Formation energy, density and volume per atom of crystals that contain sodium

For 12 crystals that contain sodium, the formation energy, density and volume per atom were calculated with PBE+D4, using CP2K 2026.2, and the results are collected in the following table.

```
crystal    structure  formation energy (eV/atom)  density (g/cm³)  volume per atom (Å³)
RbNa3Br4       Pm-3m                     −1.7417              3.1                  32.0
NaSrIn3P4      P-43m                     −0.2685              3.9                  27.7
K2NaSbS4       I-42m                     −0.9029              2.7                  26.6
Na3SbS4        I-43m                     −0.8192              2.9                  22.9
NaAg2PS4     P-42_1m                     −0.4683              3.7                  22.5
NaAg2PS4       P-42c                     −0.4875              3.7                  22.2
Na3LiCl4       Pm-3m                     −1.9267              2.1                  21.4
NaLi3Cl4       Pm-3m                     −1.9411              2.1                  18.4
Na5In3O4      I4/mmm                     −0.9080              4.1                  17.5
NaIO3          P2_13                     −0.7553              4.1                  16.1
Na2CO3          C2/m                     −1.7636              2.5                  11.7
NaLiCO3         C2/m                     −1.7485              2.3                  10.9
```

The table shows a broad tendency for the density to follow the formation energy: where the formation energy is higher, the density is usually higher too. One departure concerns NaAg2PS4 (P-42_1m) and Na5In3O4. With a formation energy of −0.4683 eV/atom, NaAg2PS4 (P-42_1m) exceeds Na5In3O4 (−0.9080 eV/atom), while its density, at 3.7 g/cm³, is lower than that of Na5In3O4, at 4.1 g/cm³.

Another such case is that of K2NaSbS4 and RbNa3Br4. The formation energy of K2NaSbS4, −0.9029 eV/atom, is higher than that of RbNa3Br4, −1.7417 eV/atom, whereas the density of K2NaSbS4 (2.7 g/cm³) is lower than that of RbNa3Br4 (3.1 g/cm³). The formation energy ranges from −1.9411 eV/atom for NaLi3Cl4 to −0.2685 eV/atom for NaSrIn3P4.